**Calculated mean nearest-neighbour distance and minimum optical phonon frequency across crystals of space group I4/mcm**

For 8 crystals of space group I4/mcm, we calculate the mean nearest-neighbour distance and minimum optical phonon frequency with PET-OMAD-S, running the calculations in UPET 0.3.1, and collect the results in the table below.

```
crystal  mean nearest-neighbour distance (Å)  min. optical phonon at Γ (cm⁻¹)
Zr2Ni                                 2.6747                             98.7
RuSn2                                 2.7717                             79.2
KInSe2                                2.8220                             62.3
NaInSe2                               2.7775                             53.5
BaTe2                                 3.0517                            -31.3
InS                                   2.6892                            -45.4
LiInSe2                               2.7480                           -134.2
InP                                   2.7152                           -156.2
```

Knowing the minimum optical phonon frequency of a crystal here tells us little about its mean nearest-neighbour distance. On average, the minimum optical phonon frequency comes to -44.0 cm⁻¹ for the 5 crystals that contain indium and to 48.9 cm⁻¹ for the rest.

A minus sign in front of a phonon frequency marks it as imaginary. Whenever such a value appears, the structure is not stable in the form given here.